### Computed volume per atom, formation energy, density and degree of spin polarisation near the Fermi level across crystals that contain manganese

Below are the calculated volume per atom, formation energy, density and degree of spin polarisation near the Fermi level of 16 crystals that contain manganese. All values were obtained with r2SCAN in the unnamed code.

```
crystal             volume per atom (Å³)  formation energy (eV/atom)  density (g/cm³)  degree of spin polarisation (%)
Na2MnN2 (P-3m1)                   13.939                      -0.196            3.072                             32.1
Sr2MnMoO6 (Fm-3m)                 12.454                      -2.661            5.628                              9.1
MnRhP4 (P2/m)                     13.789                      -0.549            5.655                             18.1
Mn6AlNi (Pm-3)                    14.462                       0.066            5.961                             42.0
MnAlCu2 (Heusler)                 12.899                      -0.237            6.727                             10.3
MnPbO2 (Cmcm)                     17.831                      -1.397            6.848                             27.5
Mn3AlNi4 (Im-3m)                  12.296                      -0.384            7.201                             41.6
MnCu2N2 (P-3m1)                    9.636                       0.094            7.239                             44.4
MnAlNiRh (Pmmm)                   12.928                      -0.662            7.819                             38.3
MnCo3 (Cu3Au type)                11.739                      -0.002            8.195                             58.7
MnAg2N2 (P-3m1)                   11.880                       0.196            8.350                             38.9
ThMn2 (I4/mmm)                    22.024                       0.464            8.593                             63.0
MnFeNi3Pd3 (Pmmm)                 12.892                      -0.207            9.759                             43.4
MnNi4Pd2Pt (P4mm)                 12.779                      -0.124           11.332                             66.2
MnCoIrGe (F-43m)                  12.992                      -0.363           12.102                             82.3
Mn3AlIr4 (Im-3m)                  13.764                      -0.575           14.488                             98.8
```

Crystals with a higher density tend to have a higher degree of spin polarisation near the Fermi level. The tendency does not hold for MnAlCu2 and Na2MnN2. Although MnAlCu2 has the higher density, 6.727 g/cm³ compared with 3.072 g/cm³, its degree of spin polarisation near the Fermi level of 10.3 % is lower than the 32.1 % of Na2MnN2.